### Young's modulus, elastic constant C33 and elastic constant C11 computed for crystals that contain cobalt

The table below lists the Young's modulus, elastic constant C33 and elastic constant C11 of 6 crystals that contain cobalt, all calculated with PET-OMat-S in UPET 0.3.1.

| crystal | Young's modulus (GPa) | C33 (GPa) | C11 (GPa) |
|---|---|---|---|
| Al7Co (P-6m2) | 31.11 | 114 | 132.1 |
| AlGaCo2Cu2Ru2 (P4mm) | 165.99 | 230 | 189.9 |
| VCo2Si6 (P-3m1) | 153.67 | 236 | 200.1 |
| Fe3Co3Pt2 (P-4m2) | 198.85 | 216 | 222.6 |
| TaAlCoPt (P4mm) | 258.44 | 315 | 338.3 |
| ZnFe2Co4Si (R-3m) | 234.02 | 383 | 355.2 |

Of the crystals in the table, TaAlCoPt has the highest Young's modulus (258.44 GPa) and Al7Co the lowest Young's modulus (31.11 GPa). As a rough guide, the crystals whose elastic constant C11 is higher are mostly also the ones whose Young's modulus is higher. The tendency does not hold for VCo2Si6 and AlGaCo2Cu2Ru2. Although VCo2Si6 has a higher elastic constant C11 (200.1 GPa against 189.9 GPa), its Young's modulus (153.67 GPa) is lower than that of AlGaCo2Cu2Ru2 (165.99 GPa).